Crystals of space group Pm-3: maximum zone-centre phonon frequency without LO shift, lattice parameter a and transverse speed of sound

Below you'll find maximum zone-centre phonon frequency without LO shift, lattice parameter a and transverse speed of sound for 8 crystals of space group Pm-3. These are calculated values. I used SevenNet with SevenNet-l3i5.

| crystal | max. phonon at Γ, no LO shift (cm⁻¹) | a (Å) | transverse speed of sound (km/s) |
|---|---|---|---|
| NaScPd6O8 | 491.1 | 5.790 | 2.1 |
| Ta6InSn | 173.6 | 5.334 | 1.7 |
| Ti6InSn | 219.4 | 5.243 | 2.1 |
| Ta6FeNi | 226.3 | 5.121 | 2.1 |
| FeNiW6 | 244.7 | 4.948 | 2.3 |
| V6FePd | 251.3 | 4.731 | 2.7 |
| V6NiGe | 288.2 | 4.723 | 2.5 |
| V6AlP | 351.9 | 4.697 | 2.9 |

Lattice parameter a and transverse speed of sound tend to go opposite ways. Where the lattice parameter a is larger, the transverse speed of sound is usually lower. Ta6InSn and NaScPd6O8 are a counterexample. With 5.790 Å against 5.334 Å, NaScPd6O8 has the larger lattice parameter a. But its transverse speed of sound is higher: 2.1 km/s, against 1.7 km/s for Ta6InSn.